Crystals of space group F-43m that contain oxygen and their lattice parameter a and minimum direct gap

We calculated the lattice parameter a and minimum direct gap of 6 crystals of space group F-43m that contain oxygen. The method was r2SCAN+rVV10. The calculations ran in the unnamed code. The column with the mean atomic mass needs no calculation. The formula determines it.

```
crystal      a (Å)  mean atomic mass (u)  minimum direct gap (eV)
BeSO4       7.0640                    18                    6.581
ZnSO4       7.7764                    27                    5.238
BaSrZrSnO6  8.2468                    53                    5.170
SrCaZrSnO6  8.1454                    43                    4.747
SrZrSnPbO6  8.1955                    60                    3.816
HgSO4       8.4153                    49                    2.533
```

No crystal in the table has a lattice parameter a above that of HgSO4, which is 8.4153 Å. No crystal has one below that of BeSO4, which is 7.0640 Å. As a rule, a larger minimum direct gap goes with a smaller lattice parameter a in this table.

An exception is BaSrZrSnO6. Its minimum direct gap of 5.170 eV is larger than the 4.747 eV of SrCaZrSnO6. Its lattice parameter a of 8.2468 Å is larger than the 8.1454 Å of SrCaZrSnO6. Take the 3 crystals that contain sulfur. Their lattice parameters a average 7.7519 Å. The remaining crystals average 8.1959 Å.